Computed mean nearest-neighbour distance and surface energy for films with (11-20) faces that contain silicon

The values below are calculated with PET-MAD-S 1.6 in UPET and cover the mean nearest-neighbour distance and surface energy of 14 films with (11-20) faces that contain silicon.

| crystal | crystal structure | film | mean nearest-neighbour distance (Å) | surface energy (J/m²) |
|---|---|---|---|---|
| GeSiC2(11-20) | R3m | 6.3 Å | 1.6855 | 2.0 |
| Al2CuSiN4(11-20) | P-6m2 | 7.9 Å | 1.8105 | 1.7 |
| WSi3C4(11-20) | P3m1 | 6.2 Å | 1.8327 | 2.6 |
| TaSiC2(11-20) | R3m | 9.6 Å | 1.9049 | 2.2 |
| HfSiC2(11-20) | R3m | 8.2 Å | 1.9218 | 1.6 |
| Si3C(11-20) | R3m | 9.9 Å | 1.9905 | 0.9 |
| Si7C(11-20) | P3m1 | 7.3 Å | 2.1391 | 1.0 |
| Si2Ge2SnC(11-20) | P3m1 | 5.6 Å | 2.1649 | 1.2 |
| VSi2(11-20) | P6_222 | 7.5 Å | 2.4386 | 2.4 |
| SiGe2Pb(11-20) | R3m | 4.2 Å | 2.4465 | 0.7 |
| NbInSi2(11-20) | R3m | 5.2 Å | 2.4960 | 1.0 |
| ScAuSi(11-20) | P-6m2 | 6.3 Å | 2.6096 | 1.5 |
| ZnSiBi2(11-20) | R3m | 9.0 Å | 2.6689 | 0.4 |
| BaSi2(11-20) | P6/mmm | 16.4 Å | 2.7345 | 0.4 |

With 2.7345 Å, BaSi2(11-20) tops the table in mean nearest-neighbour distance, and GeSiC2(11-20) comes last with 1.6855 Å. The data show a broad trend in which the mean nearest-neighbour distance is smaller where the surface energy is higher. VSi2(11-20) departs from this trend: its surface energy is higher than that of HfSiC2(11-20) (2.4 J/m² against 1.6 J/m²), yet its mean nearest-neighbour distance is larger (2.4386 Å against 1.9218 Å). ScAuSi(11-20) and Si3C(11-20) form a further counterexample. Although ScAuSi(11-20) has the higher surface energy (1.5 J/m² versus 0.9 J/m²), it has a larger mean nearest-neighbour distance, with 2.6096 Å against 1.9905 Å for Si3C(11-20).